## Results for point defects in crystals that contain titanium: maximum gap near the Fermi level and change in volume per atom

For each of 9 point defects in crystals that contain titanium, we calculated the maximum gap near the Fermi level and change in volume per atom with PBEsol, using VASP, and the results are collected in the table below.

```
crystal     crystal structure                                                             defect  max. gap near the Fermi level (eV)  change in volume (%)
ZrTi2Pb3O9                 Pm                                                            11.1% N                                 1.8                  5.16
HfTi3O8                  Immm                                         Bi-doped, cell of 36 atoms                                 0.5                  3.52
BaSrTiSnO6                I-4                                         In-doped, cell of 40 atoms                                 3.1                  2.58
TiO2                     Pnma                                                            6.25% N                                 1.3                  1.49
TiCoSb                    R3m  Sn-doped, −2% biaxial strain in the (111) plane, cell of 24 atoms                                 0.9                  0.52
TiSn3S8                  R-3m                                         In-doped, cell of 24 atoms                                 0.5                 -0.17
CaTiSiO5                 C2/c                                         Sc-doped, cell of 32 atoms                                 3.2                 -1.44
Ti2CdSnO6                  R3                                          V-doped, cell of 40 atoms                                 0.8                 -3.00
BaTiO3                    R3m                                                             25% La                                 2.1                 -3.12
```

There is no obvious tendency connecting maximum gap near the Fermi level and change in volume per atom in this table, so one cannot be used to guess the other.